Summary of distance to the site's neighbours and change in volume per atom across point defects in crystals that contain sulfur

For 7 point defects in crystals that contain sulfur, the table lists distance to the site's neighbours and change in volume per atom. These are calculated values, obtained with PET-OMAD-S in UPET.

```
crystal	crystal structure	defect	mean distance to neighbours (Å)	change in volume (%)
KCu4S3	P4/mmm	I-doped, cell of 32 atoms	2.904	4.7
Cd3Se2S	P-3m1	As-doped, cell of 24 atoms	2.749	0.9
Ta2Ag2Te3S3	Amm2	11.1% As	2.684	0.8
Zn2CdHgS4	P3m1	6.25% As, +2.4% biaxial strain in the (0001) plane	2.436	0.5
TaPbS2	P6_3/mmc	25% Nb	2.462	0.1
Ga2CdS4	I-4	10% Si	2.155	-0.9
Cd6Se5S	R3	16.7% Ag	2.564	-1.7
```

Broadly, the larger the distance to the site's neighbours, the larger the change in volume per atom, though the rule is not strict. Cd6Se5S with 16.7% Ag goes against this: its distance to the site's neighbours is larger than that of Zn2CdHgS4 with 6.25% As (2.564 Å against 2.436 Å), yet its change in volume per atom is smaller (-1.7 % against 0.5 %). The change in volume per atom ranges from -1.7 % for Cd6Se5S with 16.7% Ag up to 4.7 % for I-doped KCu4S3.